Each row of the table belongs to one of 12 point defects in crystals that contain indium and shows its maximum shift of a host atom and outward shift of the neighbours, as VASP 6.6.1 calculates them with PBE.

```
crystal     crystal structure                                             defect  max. shift of a host atom (Å)  mean outward shift of neighbours (Å)
InSb              zinc blende                       In vacancy, cell of 31 atoms                          0.461                                -0.461
In8As7P                    R3  As-on-In antisite (site 1 of 4), cell of 32 atoms                          0.354                                -0.098
Y2ScInN4                 R-3m                 Sc-on-Y antisite, cell of 32 atoms                          0.069                                -0.066
Nb6InSn                  Pm-3                       In vacancy, cell of 31 atoms                          0.066                                -0.065
In3AsN2                P6_3mc  As-on-In antisite (next to 4 N), cell of 36 atoms                          0.250                                -0.041
InN                  wurtzite                        N vacancy, cell of 35 atoms                          0.042                                -0.036
ScTaInC                 P-6m2                        C vacancy, cell of 31 atoms                          0.047                                 0.046
Al5InAs3P3                 Cm         Al vacancy (site 1 of 5), cell of 23 atoms                          0.862                                 0.161
ScInN2                   R-3m                       Sc vacancy, cell of 27 atoms                          0.182                                 0.181
Al5GaIn2N8               P3m1  In-on-Al antisite (site 5 of 5), cell of 48 atoms                          0.218                                 0.212
Ga2InN3                  P3m1         Ga vacancy (site 1 of 4), cell of 35 atoms                          0.362                                 0.330
InAlN2                   P3m1         Al vacancy (site 1 of 3), cell of 35 atoms                          0.463                                 0.419
```

We find no clear pattern between the outward shift of the neighbours and the maximum shift of a host atom in these crystals.